Table of formation energy and volume per atom for crystals that contain copper

Below are 19 crystals that contain copper. The formation energy and volume per atom in the table come from PBE calculations run in VASP.

| crystal | structure | formation energy (eV/atom) | volume per atom (Å³) |
|---|---|---|---|
| Mn2In8CuAu | P422 | 0.023 | 21.40 |
| CuAg3Br2Cl2 | R-3m | −0.347 | 22.03 |
| AlCu7 | P2/m | −0.065 | 12.33 |
| GaCu6Sn | P-6m2 | −0.027 | 13.72 |
| Pr2Fe2Co3Cu2 | R-3m | 0.015 | 15.68 |
| Co4NiCu | Cm | 0.055 | 11.04 |
| CuAg2Sn | Pm | 0.029 | 17.92 |
| Al2Ni3Cu | P-6m2 | −0.405 | 11.98 |
| Co3Cu3Sn2 | R-3m | 0.117 | 13.81 |
| Mg5Cu2O7 | I4/mmm | −2.067 | 9.61 |
| LaMg2Ni6Cu3 | P6_3/mmc | −0.222 | 14.12 |
| Co2CuSe4 | spinel | −0.318 | 18.01 |
| CoNi2Cu4Ir | Pc | 0.045 | 12.00 |
| AlCuPt | Fmmm | −0.293 | 16.09 |
| BaYCuAgO5 | P4mm | −1.717 | 13.97 |
| PrMnCu10 | Cmmm | −0.038 | 14.19 |
| MnCu3 | P4/mmm | 0.104 | 12.57 |
| CuPb4Se4S4 | R3m | −0.075 | 27.64 |
| AlInCu2Au2 | P-6m2 | −0.077 | 16.21 |

The volume per atom does not follow the formation energy in any clear way across these crystals.